### Longitudinal speed of sound and minimum optical phonon frequency across crystals of space group P2/m, calculated values

This memo covers 14 crystals of space group P2/m. For each one the table gives the longitudinal speed of sound and minimum optical phonon frequency, calculated with PET-OMat-S in UPET 0.3.1.

| crystal | longitudinal speed of sound (km/s) | min. optical phonon at Γ (cm⁻¹) |
|---|---|---|
| HfTi2MoC4 | 7.943 | 129.74 |
| Y4Sc3AlN8 | 7.868 | −53.75 |
| Sc2AlGa3N6 | 7.797 | 98.00 |
| HfV7N8 | 7.795 | −133.96 |
| HfCr2AlN4 | 7.693 | 146.29 |
| Zr2Hf3CrN6 | 6.358 | 76.82 |
| NiPdRu2Si8 | 6.008 | 44.01 |
| CoIr2RuSi8 | 5.672 | 56.48 |
| ZnCo3F8 | 5.669 | 53.71 |
| Al3Ni2Ag | 5.619 | 95.91 |
| CoRh | 4.676 | 102.27 |
| SrCaMg4Sb4 | 4.236 | 60.55 |
| Sn4Te2SeS | 3.574 | −55.61 |
| CaScBiTe2Se2 | 3.445 | 47.40 |

The minimum optical phonon frequency ranges from −133.96 cm⁻¹ for HfV7N8 to 146.29 cm⁻¹ for HfCr2AlN4. Knowing the longitudinal speed of sound of a crystal in this set tells me little about its minimum optical phonon frequency.

A negative value in this phonon table stands for an imaginary frequency. Where one appears, I take it to mean that the structure is not stable as given.